Consider the 6 elemental crystals in the table below, whose mean nearest-neighbour distance, density, maximum zone-centre phonon frequency without LO shift and density of states near the Fermi level have been obtained from AM05 calculations run in VASP 6.6.1.

```
crystal,mean nearest-neighbour distance (Å),density (g/cm³),"max. phonon at Γ, no LO shift (cm⁻¹)",DOS within 0.2 eV of the Fermi level (states/eV per atom)
Ge (diamond),2.47,5.191,287,0.0
Cd (hcp),2.95,8.812,96,0.2
Sn (diamond),2.84,5.579,183,0.1
Y (hcp),3.49,4.668,155,1.9
Co (hcp),2.43,9.507,273,0.9
Hf (hcp),3.09,13.748,103,0.8
```

Broadly speaking, the crystals with a larger mean nearest-neighbour distance are those with a lower maximum zone-centre phonon frequency without LO shift, though the link is a tendency rather than a rule. Y and Cd go against this tendency. Y has the larger mean nearest-neighbour distance (3.49 Å against 2.95 Å), yet its maximum zone-centre phonon frequency without LO shift is higher: 155 cm⁻¹ against 96 cm⁻¹. Of all the crystals in the table, Ge has the highest maximum zone-centre phonon frequency without LO shift, 287 cm⁻¹, and Cd the lowest, 96 cm⁻¹.